# Survey of crystals of space group P3m1 that contain sulfur with respect to volume per atom, formation energy and density

Calculations with PET-OMAD-S in UPET were carried out for 8 crystals of space group P3m1 that contain sulfur. The table gives the resulting volume per atom, formation energy and density. The mean atomic mass requires no calculation of the crystal, as it is fixed by the chemical formula.

```
crystal       volume per atom (Å³)  formation energy (eV/atom)  density (g/cm³)  mean atomic mass (u)
Zn8SeS7                       19.6                     -0.8042              4.4                    52
Zn3HgS4                       20.6                     -0.6426              5.3                    66
Mg2Zn2SeS3                    21.7                     -1.0712              3.4                    44
InCuSeS                       22.6                     -0.3795              5.3                    72
Cd3HgS4                       24.9                     -0.5225              5.6                    83
InBiS                         25.0                     -0.1970              7.9                   119
MgCd3Se2S2                    25.9                     -0.7561              4.7                    73
ZnCd3Sn2Se5S                  28.6                     -0.4285              5.2                    89
```

Of the crystals in the table, InBiS has the highest formation energy at -0.1970 eV/atom, and Mg2Zn2SeS3 the lowest at -1.0712 eV/atom. As a rule, the crystals whose formation energy is higher are also those whose density is higher. The tendency is not without exceptions.

Not every pair follows the trend, however. InCuSeS has a higher formation energy than Cd3HgS4, with -0.3795 eV/atom compared with -0.5225 eV/atom, but its density of 5.3 g/cm³ is lower than the 5.6 g/cm³ of Cd3HgS4. For the 4 crystals that contain zinc, the formation energy averages -0.7366 eV/atom. The corresponding figure for the other crystals is -0.4638 eV/atom.